Single layers that contain oxygen and their electron affinity and band gap

Calculations with r2SCAN, carried out in GPAW 26.7.0, yielded the electron affinity and band gap of the 9 single layers that contain oxygen shown in the table. The crystal structures had previously been relaxed with PBEsol.

```
crystal  electron affinity (eV)  band gap (eV)
YClO                      1.871            5.7
ZrMo2O8                   5.523            3.7
GeSnO4                    5.295            3.5
SnO                       2.368            3.4
ZrTe2O8                   6.058            3.4
InClO                     4.660            3.4
PbO                       1.784            3.1
GeO                       3.255            2.6
WMoO4                     5.497            1.3
```

In the present data, the band gap and the electron affinity are not related in any evident way. The electron affinity ranges from 1.784 eV for PbO to 6.058 eV for ZrTe2O8.